Lattice parameter a, formation energy and density in crystals with the spinel structure

For 16 crystals with the spinel structure, the table gives the lattice parameter a, formation energy and density as calculated with PET-OMAD-S in UPET 0.3.1. Unlike the other columns, the mean atomic mass is not a calculated result but follows from the formula.

| crystal | a (Å) | mean atomic mass (u) | formation energy (eV/atom) | density (g/cm³) |
|---|---|---|---|---|
| Zr2CuSe4 | 10.784 | 80.27 | -1.11 | 5.95 |
| Lu2CdS4 | 10.966 | 84.37 | -1.52 | 5.95 |
| Lu2ZnS4 | 10.682 | 77.65 | -1.55 | 5.92 |
| In2HgS4 | 10.875 | 79.78 | -0.51 | 5.77 |
| Lu2MgS4 | 10.868 | 71.78 | -1.75 | 5.20 |
| Y2CdSe4 | 11.614 | 86.59 | -1.51 | 5.14 |
| Y2ZnSe4 | 11.351 | 79.87 | -1.50 | 5.08 |
| Si2GeN4 | 7.893 | 26.40 | -0.89 | 4.99 |
| ZrSi2N4 | 8.257 | 29.06 | -1.07 | 4.80 |
| ZnIn2S4 | 10.582 | 60.47 | -0.66 | 4.75 |
| Y2MgSe4 | 11.537 | 74.00 | -1.70 | 4.48 |
| CaY2Se4 | 11.854 | 76.25 | -1.88 | 4.26 |
| MgIn2S4 | 10.761 | 54.60 | -0.85 | 4.07 |
| Sc2ZnS4 | 10.398 | 40.50 | -1.64 | 3.35 |
| MgSc2S4 | 10.580 | 34.64 | -1.84 | 2.72 |
| MgAl2S4 | 10.152 | 29.50 | -1.23 | 2.62 |

Compare Y2ZnSe4 and Si2GeN4. Their density nearly matches (5.08 g/cm³, 4.99 g/cm³), while the mean atomic mass clearly differs (79.87 u, 26.40 u). On the whole, the crystals with the higher density also have the higher mean atomic mass.

The tendency fails for Si2GeN4 against MgIn2S4: the density of Si2GeN4 is higher (4.99 g/cm³ versus 4.07 g/cm³), and still its mean atomic mass is lower (26.40 u versus 54.60 u). We see that MgIn2S4 is less dense than Si2GeN4 despite its heavier atoms. Each atom of MgIn2S4 takes up 22.3 Å³, while each atom of Si2GeN4 takes up 8.8 Å³. Because density is mass per atom divided by volume per atom, the larger volume decides the outcome. If we take the 5 crystals that contain magnesium, their density averages 3.82 g/cm³. The rest average 5.09 g/cm³.